We report the minimum direct gap, electron affinity and ionisation energy of 7 sheets that contain sulfur. The values were obtained from rVV10 calculations in Quantum ESPRESSO 7.5. The geometries come from an earlier relaxation with PBE+D3(BJ).

```
crystal	form	minimum direct gap (eV)	electron affinity (eV)	ionisation energy (eV)
Mo2Se3S	2 layers	1.4	4.00	4.96
WMoS4	single layer	1.8	4.15	5.94
MoS2	2 layers	1.8	4.38	5.55
Sb2S3	2 layers	1.0	4.95	5.99
PtS2	4 layers	1.0	5.04	5.47
HfSeS	2 layers	1.6	5.12	5.81
SnS2	parallel, S over Sn	1.5	5.58	6.84
```

We find no clear link between the minimum direct gap and the electron affinity in this set. The mean minimum direct gap is 1.7 eV among the 3 crystals that contain molybdenum and 1.3 eV among the others.